# Band gap and electron affinity of films that contain silicon

The table below lists band gap and electron affinity for 19 films that contain silicon, all calculated with LDA in the unnamed code.

| crystal | crystal structure | film | band gap (eV) | electron affinity (eV) |
|---|---|---|---|---|
| Si3Ge3Sn2C2(11-20) | R3m | 3.7 Å | 0.21 | 4.55 |
| SiSn2C(11-20) | R3m | 3.8 Å | 0.27 | 4.40 |
| Mg4SiGe(101) | P4/mmm | 14.5 Å | 0.30 | 3.15 |
| Si3GeSnC3(11-20) | P3m1 | 6.7 Å | 0.38 | 4.42 |
| SiGe2C(11-20) | R3m | 3.5 Å | 0.71 | 4.32 |
| Si4Ge3C(010) | Cm | 3.7 Å | 0.72 | 4.50 |
| Si3Ge2(001) | C2/m | 16.1 Å, H-capped | 0.79 | 3.97 |
| Si2Ge3C(100) | Imm2 | 3.6 Å | 0.81 | 4.39 |
| In2SiS(11-20) | R3m | 4.3 Å | 1.33 | 4.03 |
| SiGe3(11-20) | R3m | 5.9 Å, H-capped | 1.33 | 3.39 |
| SiGe(11-20) | P3m1 | 6.0 Å, H-capped | 1.36 | 3.44 |
| Si2Ge3Sn(11-20) | P3m1 | 6.0 Å, H-capped | 1.38 | 3.41 |
| SnSiO4(010) | Cmmm | 12.7 Å | 1.69 | 5.87 |
| SiS2(110) | I-42d | 5.7 Å | 2.04 | 4.73 |
| ZrSi3O8(010) | Cmmm | 9.4 Å | 2.23 | 4.66 |
| SiO2(001) | rutile | 8.0 Å | 2.67 | 4.28 |
| SiGeN2O(100) | P2_1 | 4.8 Å | 2.83 | 4.31 |
| MgSiO3(11-20) | R-3 | 9.4 Å | 3.74 | 3.26 |
| Li2SiO3(110) | Cmc2_1 | 4.6 Å | 4.11 | 2.66 |

In this set the electron affinity is largest for SnSiO4(010) (5.87 eV) and smallest for Li2SiO3(110) (2.66 eV). Across these crystals, electron affinities and band gaps vary without evident connection.